### Band gap, lattice parameter a and bulk modulus computed for crystals with the rock-salt structure

The table lists band gap, lattice parameter a and bulk modulus for 10 crystals with the rock-salt structure, calculated with PBE+D3 in CP2K 2026.2.

| crystal | band gap (eV) | a (Å) | bulk modulus (GPa) |
|---|---|---|---|
| LaAs | 0.0 | 6.154 | 67 |
| RbCl | 4.7 | 6.747 | 13 |
| CdS | 0.3 | 5.461 | 81 |
| LiCl | 6.4 | 5.094 | 34 |
| BaO | 2.0 | 5.564 | 71 |
| SrO | 3.3 | 5.167 | 88 |
| LuS | 0.0 | 5.335 | 109 |
| CaO | 3.6 | 4.799 | 110 |
| AgBr | 0.6 | 5.774 | 44 |
| KCl | 5.0 | 6.387 | 15 |

The bulk modulus is highest for CaO at 110 GPa and lowest for RbCl at 13 GPa. Where the bulk modulus is higher, the lattice parameter a is usually smaller. Compare CdS with LiCl: bulk modulus 81 GPa and 34 GPa, lattice parameter a 5.461 Å and 5.094 Å. Here the higher bulk modulus comes with the larger lattice parameter a. Replacing one element by its heavier group neighbours lowers the bulk modulus each time: CaO 110 GPa, SrO 88 GPa, BaO 71 GPa.